This brief covers 9 crystals that contain gold. Their maximum zone-centre phonon frequency without LO shift, bulk modulus and density were calculated with MACE-MPA-0, run in MACE.

```
crystal    structure  max. phonon at Γ, no LO shift (cm⁻¹)  bulk modulus (GPa)  density (g/cm³)
AuRhSn2        P-3m1                                 174.8                 100            10.49
Ni2Au           Immm                                 218.8                 158            13.06
AlInAu6       P4/mmm                                 175.7                 113            15.20
AuPd3Sn4        C2/m                                 183.5                  86             9.56
LiAuGe      P6_3/mmc                                 310.9                  73             9.00
Ni2AgAu         P2/m                                 225.8                 138            12.01
Ni3Au2Sb2         Cm                                 196.1                 101            11.22
Be4CdAu3          R3                                 392.2                 147            11.55
InAuPdSn        P3m1                                 167.6                  78            10.13
```

The highest bulk modulus belongs to Ni2Au and the lowest bulk modulus to LiAuGe. On the whole, the density rises with the bulk modulus. For Be4CdAu3 and AlInAu6 the order is different: Be4CdAu3 has the higher bulk modulus (147 GPa versus 113 GPa), while its density (11.55 g/cm³) is lower than that of AlInAu6 (15.20 g/cm³).